For 10 crystals that contain oxygen, the table gives the maximum atomic spin moments as obtained from PBE+U calculations carried out with SIESTA. Before these calculations, the structures were relaxed with a different method, PBE. The column with the mean atomic mass is taken from the formula of each crystal rather than computed.

```
crystal         structure  max. spin moment of an atom (μB)  mean atomic mass (u)
Li4MnFe3As4O16         Pm                              4.69                    29
Zr2FeCuO6              R3                              4.16                    40
Ga2NiO4               R3m                              1.79                    37
MnO                  R-3m                              4.54                    35
V2Cu2O7              C2/m                              0.66                    31
Li2V3MnO8             R3m                              4.53                    25
TiVO4              P2_1/m                              1.00                    27
V2Mn2O7              C2/m                              4.52                    29
NiWO4                P2/c                              1.76                    51
LiMnO2               Pmmn                              3.69                    23
```

The largest maximum atomic spin moment in the table belongs to Li4MnFe3As4O16 (4.69 μB), the smallest to V2Cu2O7 (0.66 μB). For these crystals, the maximum atomic spin moment and the mean atomic mass appear to be unrelated. Ga2NiO4 and NiWO4 have nearly the same maximum atomic spin moment (1.79 μB and 1.76 μB), but clearly different values of mean atomic mass, 37 u and 51 u.